Below, 18 single layers are compared by their work function and energy above the bulk. Every entry is a calculated result, obtained with PBE+D3(BJ) in Quantum ESPRESSO 7.5.

| crystal | work function (eV) | energy above the bulk (J/m²) |
|---|---|---|
| Mg3CuCl8 | 6.78 | 0.2 |
| LaBr2 | 4.04 | 0.2 |
| LaCI | 4.58 | 0.3 |
| La2TeI2 | 3.82 | 0.3 |
| GeBi2I2 | 4.70 | 0.3 |
| GaCuI4 | 4.95 | 0.3 |
| Sr2CuI2O2 | 5.97 | 0.3 |
| LaI2 | 3.82 | 0.3 |
| Ca2CuBr2O2 | 5.46 | 0.3 |
| LiC12 | 3.31 | 0.3 |
| GeSe2 | 5.55 | 0.4 |
| Bi3Se4 | 4.53 | 0.4 |
| Sn2Pb2Se3S3 | 5.55 | 0.4 |
| LaTe3 | 4.97 | 0.5 |
| AgF2 | 7.18 | 0.6 |
| CuTe | 4.41 | 0.6 |
| AlSb | 4.08 | 0.6 |
| CuSe | 5.56 | 0.8 |

The work function ranges from 3.31 eV for LiC12 to 7.18 eV for AgF2. Knowing the work function of a crystal in this table says little about its energy above the bulk.